# The elastic constant C44 and basal-plane product of resistivity and mean free path of crystals that contain niobium

The elastic constant C44 and basal-plane product of resistivity and mean free path of 15 crystals that contain niobium are listed below. They were computed with the unnamed code, using PBEsol.

| crystal | C44 (GPa) | basal-plane product of resistivity and mean free path (×10⁻¹⁶ Ω m²) |
|---|---|---|
| NbVBC (P3m1) | 226 | 7.8 |
| Nb2WCN2 (P-6m2) | 214 | 17.3 |
| Zr2NbCN2 (P3m1) | 207 | 8.9 |
| Ta2NbN3 (P-6) | 196 | 32.0 |
| NbPtRh2 (P4/mmm) | 185 | 9.5 |
| Ti2NbCN2 (I4mm) | 162 | 6.2 |
| NbMo5 (P4/mmm) | 99 | 6.9 |
| TiTaNbRu3 (P4mm) | 88 | 9.9 |
| NbMo2 (I4/mmm) | 86 | 7.6 |
| NbCo2Cu (P4/mmm) | 82 | 19.9 |
| Nb3AlRu2 (P4/mmm) | 81 | 8.2 |
| TiNbN2 (R3m) | 69 | 9.2 |
| NbVSi (P3m1) | 64 | 9.8 |
| ZrNbSi (P3m1) | 61 | 10.6 |
| TiNb2 (CdI2 type) | 46 | 7.9 |

The data give no clear trend between the basal-plane product of resistivity and mean free path and the elastic constant C44. Among the crystals, 4 contain carbon. Their mean elastic constant C44 is 202 GPa, against 96 GPa for the rest. For NbVBC and TiNb2, the basal-plane product of resistivity and mean free path is nearly the same, 7.8 ×10⁻¹⁶ Ω m² against 7.9 ×10⁻¹⁶ Ω m². The elastic constant C44 differs clearly, 226 GPa against 46 GPa.